**Substitution energy, change in volume per atom, gap between filled and empty levels and maximum atomic spin moment of palladium-doped crystals that contain oxygen**

Below are calculated substitution energy, change in volume per atom, gap between filled and empty levels and maximum atomic spin moment for 6 palladium-doped crystals that contain oxygen. Method: r2SCAN, program: unnamed code.

```
crystal  crystal structure                      defect  substitution energy (eV)  change in volume (%)  gap between filled and empty levels (eV)  max. spin moment of an atom (μB)
SiO2              P4_12_12  Pd-doped, cell of 24 atoms                      10.9                   4.0                                      0.51                               0.7
LaAlO3                R-3c  Pd-doped, cell of 40 atoms                       8.8                   2.8                                      0.00                               0.7
LiNbO3                 R3c  Pd-doped, cell of 70 atoms                       5.4                   1.4                                      0.00                               0.8
Ta2O5                 Cmmm  Pd-doped, cell of 28 atoms                      11.8                  -0.6                                      0.00                               0.3
In2O3                 R-3c  Pd-doped, cell of 30 atoms                       4.3                  -0.7                                      0.00                               0.6
Ag2O3                 Fdd2  Pd-doped, cell of 30 atoms                      -0.6                  -1.2                                      0.32                               0.5
```

Pd-doped SiO2 has the largest change in volume per atom in the table at 4.0 %, and Pd-doped Ag2O3 the smallest at -1.2 %. As a rule, though with exceptions, the change in volume per atom is larger where the substitution energy is higher. This does not hold for Pd-doped Ta2O5 and Pd-doped LaAlO3, though: the substitution energy of Pd-doped Ta2O5 is higher (11.8 eV compared with 8.8 eV), yet its change in volume per atom is smaller than that of Pd-doped LaAlO3 (-0.6 % compared with 2.8 %). The defects are neutral, and their energies refer to atoms exchanged with the pure elements.